### Calculated mean nearest-neighbour distance and elastic constant C12 for crystals that contain silicon

For 6 crystals that contain silicon, mean nearest-neighbour distance and elastic constant C12 were calculated with CHGNet 0.3.0 using the chgnet package. The results are tabulated below.

| crystal | mean nearest-neighbour distance (Å) | C12 (GPa) |
|---|---|---|
| SiC (zinc blende) | 1.896 | 203.68 |
| Mg2Si (antifluorite) | 2.755 | 49.77 |
| SiO2 (P3_121) | 1.624 | 8.59 |
| MoSi2 (P6_222) | 2.575 | 157.46 |
| WSiO4 (P-42_1m) | 1.831 | 197.92 |
| NbSi2 (P6_222) | 2.586 | 171.20 |

Mg2Si has the largest mean nearest-neighbour distance in the table, 2.755 Å. The smallest mean nearest-neighbour distance, 1.624 Å, belongs to SiO2. The elastic constant C12 and the mean nearest-neighbour distance show no clear relation in this table.